**Sulfur vacancies compared by outward shift of the neighbours, maximum gap near the Fermi level and defect formation energy**

Below are 9 sulfur vacancies with their outward shift of the neighbours, maximum gap near the Fermi level and defect formation energy, all calculated with r2SCAN+D3(BJ) using VASP.

```
crystal     crystal structure                                     defect  mean outward shift of neighbours (Å)  max. gap near the Fermi level (eV)  defect formation energy (eV)
Mo4SeS7                  P3m1  S vacancy (site 5 of 7), cell of 35 atoms                                 -0.01                                 0.3                           3.3
W3MoSe5S3                P3m1  S vacancy (site 3 of 3), cell of 35 atoms                                 -0.02                                 0.2                           3.8
SiS2                     Ibam                S vacancy, cell of 35 atoms                                 -0.03                                 3.1                           2.8
WMo3Se2S6                  Cm  S vacancy (site 2 of 6), cell of 23 atoms                                 -0.03                                 0.4                           3.6
W4SeS7                     Cm  S vacancy (site 5 of 7), cell of 23 atoms                                 -0.05                                 0.6                           3.5
W2Mo2Se3S5               P3m1  S vacancy (site 4 of 5), cell of 35 atoms                                 -0.05                                 0.4                           3.6
WSeS                    P-6m2  S vacancy (site 1 of 2), cell of 47 atoms                                 -0.05                                 0.4                           3.7
Ga3InS4                  P3m1  S vacancy (site 4 of 4), cell of 31 atoms                                 -0.14                                 0.6                           3.6
BiSBr                    Pnma                S vacancy, cell of 23 atoms                                 -0.18                                 1.8                           1.8
```

The defect formation energy ranges from 1.8 eV for the S vacancy in BiSBr to 3.8 eV for the S vacancy in W3MoSe5S3. Where the maximum gap near the Fermi level is larger, the defect formation energy tends to be lower. The S vacancy in Ga3InS4 and the S vacancy in Mo4SeS7 go against it. Although the maximum gap near the Fermi level of the S vacancy in Ga3InS4 (0.6 eV) is larger than that of the S vacancy in Mo4SeS7 (0.3 eV), its defect formation energy (3.6 eV) is higher than the 3.3 eV of the S vacancy in Mo4SeS7.